**Density and mean nearest-neighbour distance in crystals of space group Pnma that contain selenium**

Here we compare density and mean nearest-neighbour distance for 6 crystals of space group Pnma that contain selenium. The values come from calculations with PET-MAD-S 1.6+D3(BJ), run in UPET 0.3.1. Unlike the other values, the mean atomic mass is not computed. It is read off the formula.

\begin{tabular}{lrrr}
\hline
crystal & density (g/cm³) & mean nearest-neighbour distance (Å) & mean atomic mass (u) \\
\hline
Sb2Se3 & 5.73 & 2.649 & 96.1 \\
CaSeO3 & 3.91 & 1.837 & 33.4 \\
SbSeI & 5.68 & 2.794 & 109.2 \\
Bi2Se3 & 7.67 & 2.782 & 131.0 \\
In2Se3 & 5.24 & 2.592 & 93.3 \\
Se2C & 3.22 & 1.691 & 56.7 \\
\hline
\end{tabular}

There is a tendency here. Crystals with a higher density mostly show a higher mean atomic mass too. Sb2Se3 goes against this. Its density is higher than that of SbSeI, 5.73 g/cm³ against 5.68 g/cm³. Yet its mean atomic mass is lower: 96.1 u against 109.2 u. The highest density belongs to Bi2Se3 (7.67 g/cm³). The lowest density belongs to Se2C (3.22 g/cm³).